The data cover 6 crystals that contain osmium. For each one the table gives the formation energy, elastic constant C33, elastic constant C13 and shear modulus. We calculated them with SevenNet-0, using SevenNet 0.13.0.

| crystal | structure | formation energy (eV/atom) | C33 (GPa) | C13 (GPa) | shear modulus (GPa) |
|---|---|---|---|---|---|
| Li2NbOsO6 | R3 | −1.92 | 202.3 | 89 | 65 |
| Sr3ZrOsO7 | I4mm | −2.52 | 240.3 | 91 | 55 |
| Li2IrOsO6 | R-3 | −1.27 | 182.2 | 109 | 52 |
| CuOsO3 | R-3c | −0.75 | 226.6 | 170 | 35 |
| ThOs2Ge2 | I4/mmm | −0.47 | 195.4 | 129 | 24 |
| CaOsSeO2 | P4/mmm | −1.23 | 123.8 | 66 | 21 |

As a rule of thumb, a higher formation energy comes with a lower shear modulus in this table. Some crystals do not follow it. The trend does not hold for Li2NbOsO6 and Sr3ZrOsO7. Formation energy: −1.92 eV/atom for Li2NbOsO6, −2.52 eV/atom for Sr3ZrOsO7. Shear modulus: 65 GPa for Li2NbOsO6, 55 GPa for Sr3ZrOsO7. So Li2NbOsO6 has the higher formation energy, but its shear modulus is higher. The highest shear modulus belongs to Li2NbOsO6 (65 GPa). The lowest shear modulus belongs to CaOsSeO2 (21 GPa).